### Calculated defect formation energy and maximum shift of a host atom for point defects in crystals that contain sulfur

We calculated the defect formation energy and maximum shift of a host atom of 18 point defects in crystals that contain sulfur with PET-OMat-S+D3(BJ), using UPET. The results are shown in the table below.

\begin{tabular}{lrrrr}
\hline
crystal & crystal structure & defect & defect formation energy (eV) & max. shift of a host atom (Å) \\
\hline
Zn4HgSe2S3 & R3m & Hg-on-Zn antisite (site 4 of 4), cell of 30 atoms & 1.4 & 0.18 \\
Li5CuSO2 & P4/mmm & Li-on-Cu antisite, cell of 36 atoms & -1.8 & 0.04 \\
Ga4TeSeS2 & P3m1 & Te-on-S antisite (site 1 of 2), cell of 32 atoms & 0.8 & 0.10 \\
WSeS & Pm & Se vacancy (site 3 of 4), cell of 23 atoms & 3.2 & 0.08 \\
Hf2SnS6 & P-3m1 & Sn-on-S antisite (site 3 of 3), cell of 36 atoms & 3.8 & 0.14 \\
Ga2TeS & P-6m2 & Ga interstitial, +1.5\% biaxial strain in the (0001) plane, cell of 33 atoms & 0.8 & 0.27 \\
Mo4TeSe4S3 & Pm & Se vacancy (site 1 of 4), cell of 23 atoms & 3.0 & 0.07 \\
Al2SeS & P-6m2 & S vacancy, +1.5\% biaxial strain in the (0001) plane, cell of 31 atoms & 4.1 & 0.15 \\
WMoS4 & P-6m2 & Mo vacancy, +3\% biaxial strain in the (0001) plane, cell of 23 atoms & 6.6 & 0.04 \\
AlIn3S6 & R3 & S vacancy (site 1 of 2), cell of 29 atoms & 2.3 & 1.12 \\
Hf3Se5S & P3m1 & Se vacancy (site 4 of 5), cell of 35 atoms & 3.6 & 0.05 \\
W3MoSe4S4 & Pm & Se-on-W antisite (site 1 of 3), cell of 24 atoms & 5.1 & 0.15 \\
Ga8Se7S & P3m1 & Ga vacancy (site 5 of 8), cell of 47 atoms & 2.5 & 1.22 \\
ZrTiS4 & P-3m1 & Zr interstitial, +1\% biaxial strain in the (0001) plane, cell of 25 atoms & -3.3 & 0.21 \\
AgGaS2 & I-42d & Ag-on-Ga antisite, cell of 32 atoms & 2.9 & 0.15 \\
Sb2S3 & R-3m & Sb vacancy, +1.5\% biaxial strain in the (0001) plane, cell of 34 atoms & 0.6 & 0.15 \\
MgZn2CdS4 & P3m1 & Cd vacancy, cell of 31 atoms & 3.6 & 0.20 \\
W2SeS3 & P3m1 & H interstitial, cell of 25 atoms & 0.6 & 0.04 \\
\hline
\end{tabular}

It is natural to ask whether the maximum shift of a host atom and the defect formation energy are linked. For the crystals in this table, there is no clear sign that they are. Each defect is neutral, and its energy is counted for atoms exchanged with the pure elements.